## Computed band gap, density and mean nearest-neighbour distance for a set of crystals that contain fluorine

For 9 crystals that contain fluorine, we report the band gap, density and mean nearest-neighbour distance as obtained from calculations with PBEsol, run in VASP. The mean atomic mass in the table is not a result of the calculations but follows directly from the chemical formula.

```
crystal               band gap (eV)  density (g/cm³)  mean nearest-neighbour distance (Å)  mean atomic mass (u)
SnAsF (half-Heusler)           0.00              6.1                               2.6551                    71
Sn2IF3 (Cmcm)                  2.15              5.4                               2.4018                    70
Zn3Br4F2 (I4/mmm)              1.63              4.3                               2.2314                    62
MgZnCo2F10 (C2)                0.23              3.9                               1.9022                    28
CsRb2ScF6 (I4/m)               6.04              3.8                               2.2636                    46
SrHF (half-Heusler)            4.39              3.7                               2.4993                    36
TiZnF6 (R-3)                   4.24              3.5                               1.8915                    28
Li2MnF6 (P-31c)                2.31              3.3                               1.8653                    20
K2SnF4 (I4/mmm)                2.17              3.1                               2.3633                    39
```

The mean atomic masses and mean nearest-neighbour distances in the table broadly rise together, so that a crystal with a higher mean atomic mass usually also has a larger mean nearest-neighbour distance. Set against SrHF, Zn3Br4F2 breaks the pattern: with 62 u its mean atomic mass is higher than the 36 u of SrHF, but with 2.2314 Å its mean nearest-neighbour distance is smaller than the 2.4993 Å of SrHF. The mean nearest-neighbour distance is largest for SnAsF, with 2.6551 Å, and smallest for Li2MnF6, with 1.8653 Å.